Calculated defect formation energy and density of states near the Fermi level across point defects in crystals that contain scandium

We computed defect formation energy and density of states near the Fermi level with r2SCAN in the unnamed code for 7 point defects in crystals that contain scandium, and the table gives the results.

```
crystal    crystal structure                                                                     defect  defect formation energy (eV)  DOS within 0.4 eV of the Fermi level (states/eV per atom)
Ba2ScPbO6              Fm-3m                                        Sc-on-Ba antisite, cell of 30 atoms                          −2.0                                                      0.704
ScAl                    R-3m  H interstitial, +4.5% biaxial strain in the (111) plane, cell of 33 atoms                           0.1                                                      0.554
Sc8Se                  P-62m                                Sc vacancy (13-fold site), cell of 26 atoms                           1.8                                                      1.141
Sc2AlSi2              P4/mbm                                               Si vacancy, cell of 29 atoms                           2.0                                                      0.417
ScNbInC               P6_3mc                                        Nb-on-In antisite, cell of 32 atoms                           2.1                                                      0.472
ScAgGe                 P-62m                                          Ag interstitial, cell of 28 atoms                           3.6                                                      0.328
Sc3GeN2             P6_3/mmc                                 Sc vacancy (6-fold site), cell of 35 atoms                           4.6                                                      0.172
```

The density of states near the Fermi level and the defect formation energy tend to move in opposite directions: where the density of states near the Fermi level is higher, the defect formation energy is mostly lower. Look at the Sc vacancy in Sc8Se and the Sc-on-Ba antisite in Ba2ScPbO6 to see that the rule is not strict: the Sc vacancy in Sc8Se has a higher density of states near the Fermi level (1.141 states/eV per atom against 0.704 states/eV per atom), but a higher defect formation energy (1.8 eV against −2.0 eV). For the density of states near the Fermi level, the extremes are the Sc vacancy in Sc8Se (1.141 states/eV per atom) and the Sc vacancy in Sc3GeN2 (0.172 states/eV per atom).

The defect energies assume atoms are exchanged with the pure elements, and the defects carry no charge.